### Crystals that contain aluminium: band gap, volume per atom and density

The band gap, volume per atom and density of 6 crystals that contain aluminium were obtained from RPBE calculations run in VASP, and the results are tabulated here. The mean atomic mass was obtained from the formula of each crystal, not from the calculations.

| crystal | band gap (eV) | mean atomic mass (u) | volume per atom (Å³) | density (g/cm³) |
|---|---|---|---|---|
| AlNi (CsCl type) | 0.00 | 42.8 | 12.39 | 5.74 |
| TiAl3 (I4/mmm) | 0.00 | 32.2 | 16.25 | 3.29 |
| AlN (wurtzite) | 4.45 | 20.5 | 10.80 | 3.15 |
| AlP (zinc blende) | 1.75 | 29.0 | 21.24 | 2.27 |
| AlFe (CsCl type) | 0.00 | 41.4 | 12.08 | 5.69 |
| AlAs (zinc blende) | 1.62 | 51.0 | 24.05 | 3.52 |

The density tended to follow the mean atomic mass. Crystals whose mean atomic mass was higher generally showed a higher density. One counterexample was AlP, whose mean atomic mass of 29.0 u was higher than that of AlN, at 20.5 u. Its density, 2.27 g/cm³, was nevertheless lower than the 3.15 g/cm³ found for AlN. Compared with AlN, AlP had heavier atoms but a larger volume per atom (21.24 Å³ against 10.80 Å³), and this made it the less dense of the two. The density ranged from 2.27 g/cm³ for AlP to 5.74 g/cm³ for AlNi.